**A computational survey of density, volume per atom, formation energy and band gap in crystals that contain beryllium**

We report the density, volume per atom, formation energy and band gap of 14 crystals that contain beryllium. All values were obtained from PBE calculations performed with VASP. Band gaps calculated with PBE are usually smaller than the measured values.

```
crystal              density (g/cm³)  volume per atom (Å³)  formation energy (eV/atom)  band gap (eV)
Be3BiSb (Pmm2)                 5.967                19.914                        0.43          0.000
LiBe2CdGe (P4/nmm)             4.407                15.825                        0.27          0.000
LiBe2GePb (P4/nmm)             5.946                17.025                        0.20          0.000
ZnBe2Al2Ni (Pm)                4.080                13.300                        0.01          0.000
HfBe5 (P6/mmm)                 6.090                10.159                       -0.23          0.000
ZnBe3Se2S2 (I4/mmm)            4.364                14.959                       -0.31          0.000
Be3Cd5Te8 (Cm)                 5.463                30.583                       -0.36          1.106
Be4CdTe4S (Imm2)               4.948                23.189                       -0.44          2.140
ZnBeS2 (R-3m)                  3.977                14.457                       -0.46          0.256
Be2Cd3S5 (R3m)                 4.048                21.149                       -0.65          1.612
Be4SeS3 (P-43m)                2.886                15.189                       -0.98          2.658
BeCd3O4 (Cm)                   6.061                14.049                       -1.27          0.254
BeSO4 (F-43m)                  1.937                15.011                       -1.79          6.108
ZnBe5O6 (P31m)                 3.676                 7.771                       -2.50          4.905
```

Averaged over the 3 crystals that contain oxygen, the band gap is 3.756 eV. The other crystals average 0.707 eV. A higher formation energy is, for the most part, accompanied by a smaller band gap. This tendency is not without exceptions. Although Be4CdTe4S has the higher formation energy (-0.44 eV/atom against -1.27 eV/atom for BeCd3O4), its band gap of 2.140 eV is larger than that of BeCd3O4, 0.254 eV.